Calculated values of mean nearest-neighbour distances follow for 7 crystals of space group R3m that contain oxygen. Method: r2SCAN+rVV10. Program: VASP. Unlike the other columns, mean atomic mass is not a calculated value. It is set by the formula.

| crystal | mean nearest-neighbour distance (Å) | mean atomic mass (u) |
|---|---|---|
| MgSO | 1.8755 | 24 |
| CaZnO2 | 2.0279 | 34 |
| KNbO3 | 2.0701 | 36 |
| Zn3GeO4 | 1.9656 | 42 |
| ZnSnO3 | 2.0285 | 46 |
| TiBiO3 | 2.0290 | 61 |
| SnPbO3 | 2.1146 | 75 |

Sorting by mean nearest-neighbour distance roughly sorts by mean atomic mass too. A larger mean nearest-neighbour distance mostly means a higher mean atomic mass. The trend fails for KNbO3 and ZnSnO3. Of the two, KNbO3 has the larger mean nearest-neighbour distance, at 2.0701 Å against 2.0285 Å. Yet its mean atomic mass of 36 u is lower than the 46 u of ZnSnO3. The mean nearest-neighbour distance of SnPbO3 is the largest in the set (2.1146 Å). The mean nearest-neighbour distance of MgSO is the smallest (1.8755 Å). With 2.0279 Å and 2.0290 Å, CaZnO2 and TiBiO3 match in mean nearest-neighbour distance. In mean atomic mass they differ, at 34 u and 61 u.